## Distance to the site's neighbours and substitution energy computed for a set of point defects in crystals that contain phosphorus

The values of distance to the site's neighbours and substitution energy shown here for 9 point defects in crystals that contain phosphorus were obtained from calculations with PET-OMat-S, run in UPET.

| crystal | crystal structure | defect | mean distance to neighbours (Å) | substitution energy (eV) |
|---|---|---|---|---|
| SrCuP | P6_3/mmc | S-doped, cell of 24 atoms | 2.509 | −0.481 |
| CoP3 | Im-3 | Ir-doped, cell of 32 atoms | 2.332 | −0.301 |
| GaIn2BiP2 | P3m1 | Sn-doped, cell of 24 atoms | 2.690 | 0.080 |
| SnP | rock salt | Sb-doped, cell of 32 atoms | 2.792 | 0.252 |
| GaP | zinc blende | Zn-doped, cell of 32 atoms | 2.376 | 0.558 |
| Li3PO4 | Pmn2_1 | Na-doped, cell of 32 atoms | 2.259 | 0.727 |
| MnNiP | P-62m | As-doped, cell of 27 atoms | 2.472 | 0.969 |
| In4AsP3 | R3m | Pb-doped, cell of 32 atoms | 2.696 | 1.155 |
| AlP | Imm2 | Ge-doped, +0.8% biaxial strain in the (110) plane, cell of 32 atoms | 2.441 | 2.217 |

Within this set, there is no evident tendency linking substitution energy with distance to the site's neighbours. Of all the entries, Sb-doped SnP reaches the largest distance to the site's neighbours and Na-doped Li3PO4 the smallest, with 2.792 Å and 2.259 Å respectively.